### Phonon-limited hole mobility at 300 K, density, minimum direct gap and volume per atom across crystals that contain silver

The table lists the phonon-limited hole mobility at 300 K, density, minimum direct gap and volume per atom of 6 crystals that contain silver, calculated with r2SCAN in VASP 6.6.1. The mobility also draws on other calculations: HSE06 bands from VASP, and GGA electron–phonon couplings from Quantum ESPRESSO.

```
crystal   structure  hole mobility at 300 K (cm²/(V s))  density (g/cm³)  minimum direct gap (eV)  volume per atom (Å³)
AlAgS2         R-3m                                34.8             4.22                      2.6                 19.58
YAgS2          P3m1                                14.2             4.65                      2.7                 23.31
SrAg2Se2      P-3m1                                36.7             6.16                      1.0                 24.86
YAgSe2         P3m1                                39.3             5.58                      2.2                 26.37
AlAgTe2       P-4m2                               238.0             5.28                      1.1                 30.66
Ba2AgSb     Heusler                               234.9             5.81                      0.8                 36.06
```

The phonon-limited hole mobility at 300 K ranges from 14.2 cm²/(V s) for YAgS2 to 238.0 cm²/(V s) for AlAgTe2. A higher phonon-limited hole mobility at 300 K tends to go with a larger volume per atom. AlAgS2 and YAgS2 go against this tendency: AlAgS2 has the higher phonon-limited hole mobility at 300 K (34.8 cm²/(V s) against 14.2 cm²/(V s)), yet its volume per atom is smaller (19.58 Å³ against 23.31 Å³).